The table below lists the work function, mean nearest-neighbour distance and surface energy of 11 films with (100) faces, calculated with LDA in the unnamed plane-wave code.

```
crystal,crystal structure,film,work function (eV),mean nearest-neighbour distance (Å),surface energy (J/m²)
Ir5Ru(100),C2/m,6.6 Å,5.6,2.6286,2.910
ZrHfC(100),Pmn2_1,8.3 Å,3.4,2.1782,2.778
WMoSi4(100),Cmmm,4.5 Å,4.5,2.5050,2.545
CoGe(100),C2/m,11.3 Å,4.8,2.3178,2.166
Hf4CN2(100),I4/mmm,6.7 Å,3.2,2.1861,1.985
HfAl3(100),I4/mmm,7.9 Å,4.5,2.7792,1.949
TiGe2(100),Fddd,3.7 Å,4.3,2.4924,1.758
SrLaCuO4(100),I4mm,7.6 Å,4.1,2.0546,1.200
CuRhF8(100),Imm2,6.2 Å,8.9,1.7881,0.979
La3Sn7(100),Cmmm,9.1 Å,3.8,3.1020,0.932
Te(100),Cmmm,4.5 Å,4.5,2.9202,0.549
```

The surface energy and the mean nearest-neighbour distance vary largely independently of each other in these data. Although the surface energy is almost identical for Hf4CN2(100) (1.985 J/m²) and HfAl3(100) (1.949 J/m²), the mean nearest-neighbour distance differs markedly: 2.1861 Å against 2.7792 Å.